## Calculated formation energy, elastic constant C12, elastic constant C33 and Debye temperature of crystals of three elements

Calculations with PET-OMAD-S in UPET gave the formation energy, elastic constant C12, elastic constant C33 and Debye temperature shown here. The table contains 11 crystals of three elements.

<table>
<tr><th>crystal</th><th>structure</th><th>formation energy (eV/atom)</th><th>C12 (GPa)</th><th>C33 (GPa)</th><th>elastic Debye temperature (K)</th></tr>
<tr><td>In3As2N</td><td>I-4m2</td><td>0.02</td><td>38</td><td>88.48</td><td>254.3</td></tr>
<tr><td>Ga2BAs3</td><td>P3m1</td><td>-0.04</td><td>48</td><td>174.85</td><td>361.6</td></tr>
<tr><td>K3Cu3Sb2</td><td>R-3m</td><td>-0.18</td><td>14</td><td>41.35</td><td>172.2</td></tr>
<tr><td>ZnPb2Te3</td><td>P-3m1</td><td>-0.28</td><td>42</td><td>76.18</td><td>133.6</td></tr>
<tr><td>LiBi6Se8</td><td>R-3</td><td>-0.34</td><td>22</td><td>69.46</td><td>144.0</td></tr>
<tr><td>Al2InPt</td><td>P-3m1</td><td>-0.43</td><td>49</td><td>187.14</td><td>236.3</td></tr>
<tr><td>Ta2VC3</td><td>P-3m1</td><td>-0.61</td><td>174</td><td>457.64</td><td>574.7</td></tr>
<tr><td>Hf2SiC</td><td>R-3m</td><td>-0.81</td><td>88</td><td>250.40</td><td>358.2</td></tr>
<tr><td>Hf2TiC3</td><td>P-3m1</td><td>-0.95</td><td>119</td><td>424.25</td><td>579.3</td></tr>
<tr><td>Hf2MoN3</td><td>P-3m1</td><td>-1.39</td><td>258</td><td>424.60</td><td>405.3</td></tr>
<tr><td>Zr2HfN3</td><td>P-3m1</td><td>-1.97</td><td>139</td><td>381.25</td><td>562.2</td></tr>
</table>

Crystals with a higher elastic constant C12 mostly have a lower formation energy. This is a tendency, and exceptions occur. Against the trend, the formation energy of Ga2BAs3 is higher than that of LiBi6Se8, at -0.04 eV/atom against -0.34 eV/atom. This holds although the elastic constant C12 of Ga2BAs3 is higher, at 48 GPa against 22 GPa. Among the crystals, 4 contain hafnium. Their mean formation energy is -1.28 eV/atom, against -0.27 eV/atom for the rest.